# Work function and mean nearest-neighbour distance of films with (311) faces

This table holds work function and mean nearest-neighbour distance for 6 films with (311) faces, all calculated in SIESTA at the PBE level.

```
crystal        crystal structure                    film  work function (eV)  mean nearest-neighbour distance (Å)
AlAu2Ge3(311)                  –  8 Å, Al at the surface                4.25                               2.6348
Ni(311)                      fcc                   9.5 Å                4.21                               2.4258
AuGe2(311)                     –  8 Å, Ge at the surface                4.34                               2.6515
In(311)                      fcc                  10.1 Å                3.65                               3.2020
InAu2Ge3(311)                  –  8 Å, In at the surface                4.07                               2.6628
Au2Ge3Sn(311)                  –  8 Å, Sn at the surface                4.19                               2.6791
```

As a rule, the work function is smaller in crystals whose mean nearest-neighbour distance is larger. Compare AuGe2(311) and Ni(311): mean nearest-neighbour distance is 2.6515 Å and 2.4258 Å, work function is 4.34 eV and 4.21 eV. So AuGe2(311) has the larger mean nearest-neighbour distance but the larger work function. In(311) has the largest mean nearest-neighbour distance, 3.2020 Å. Ni(311) has the smallest, 2.4258 Å.